### Point defects in crystals that contain mercury: maximum shift of a host atom, defect formation energy and outward shift of the neighbours

For this comparison I took 7 point defects in crystals that contain mercury and calculated their maximum shift of a host atom, defect formation energy and outward shift of the neighbours with PET-OMat-S, using UPET 0.3.1.

| crystal | crystal structure | defect | max. shift of a host atom (Å) | defect formation energy (eV) | mean outward shift of neighbours (Å) |
|---|---|---|---|---|---|
| MgIn4HgS8 | F-43m | S vacancy (next to 3 In and 1 Mg), cell of 27 atoms | 1.3 | 2.5 | 0.05 |
| Cd2HgS3 | I-4m2 | S-on-Hg antisite, +1% biaxial strain in the (001) plane, cell of 30 atoms | 0.4 | 2.2 | -0.03 |
| Cd4Hg2Se5S | P3m1 | Se-on-Hg antisite (next to 1 S and 3 Se), cell of 36 atoms | 0.3 | 1.5 | -0.02 |
| Hg2AsI | R3m | Hg-on-I antisite, cell of 28 atoms | 0.3 | 1.5 | 0.30 |
| LaTlHg2 | Heusler | La-on-Hg antisite, cell of 32 atoms | 0.2 | 1.0 | 0.13 |
| Y3Hf3CoHg2 | Amm2 | Co-on-Hg antisite, cell of 27 atoms | 0.3 | 0.5 | -0.11 |
| Cd3Hg3Se5S | P3m1 | S-on-Se antisite (site 1 of 5), cell of 36 atoms | 0.1 | 0.1 | -0.09 |

If I sort the table by maximum shift of a host atom, the S vacancy in MgIn4HgS8 comes out on top at 1.3 Å and the S-on-Se antisite in Cd3Hg3Se5S at the bottom at 0.1 Å. I see a general tendency for the maximum shift of a host atom to be larger when the defect formation energy is higher. It is a tendency, not a law. The rule does not hold for the La-on-Hg antisite in LaTlHg2 compared with the Co-on-Hg antisite in Y3Hf3CoHg2. Its defect formation energy is higher (1.0 eV versus 0.5 eV), but its maximum shift of a host atom is smaller (0.2 Å versus 0.3 Å).